**Mean nearest-neighbour distance and isotopically pure lattice thermal conductivity at 300 K for a set of crystals of space group P-4m2**

We calculated the mean nearest-neighbour distance and isotopically pure lattice thermal conductivity at 300 K for 7 crystals of space group P-4m2 and collected the results in the table below. The method was r2SCAN, and the program was the unnamed code.

```
crystal     mean nearest-neighbour distance (Å)  lattice thermal conductivity at 300 K, single isotopes (W/(m K))
Mg4Te3Se                                   2.72                                                             12.35
Cd2TeS                                     2.64                                                              5.05
AlGaIn2As4                                 2.52                                                             20.08
ZnSnAs2                                    2.50                                                             21.70
AlGaIn2P4                                  2.43                                                             39.40
Al2GaInP4                                  2.40                                                             33.49
Ga3AsP2                                    2.38                                                             39.91
```

Looking down the isotopically pure lattice thermal conductivity at 300 K column, we found the largest value for Ga3AsP2 (39.91 W/(m K)) and the smallest for Cd2TeS (5.05 W/(m K)). When we sorted the crystals by isotopically pure lattice thermal conductivity at 300 K, the mean nearest-neighbour distance mostly went the other way: where the isotopically pure lattice thermal conductivity at 300 K was higher, the mean nearest-neighbour distance was usually smaller. The trend breaks for Mg4Te3Se and Cd2TeS. Although the isotopically pure lattice thermal conductivity at 300 K of Mg4Te3Se is higher (12.35 W/(m K), compared with 5.05 W/(m K) for Cd2TeS), the mean nearest-neighbour distance of Mg4Te3Se is larger (2.72 Å, compared with 2.64 Å). It was also useful to average by group. For the 3 crystals that contain phosphorus, the mean isotopically pure lattice thermal conductivity at 300 K came to 37.60 W/(m K), compared with 14.79 W/(m K) for the remaining crystals.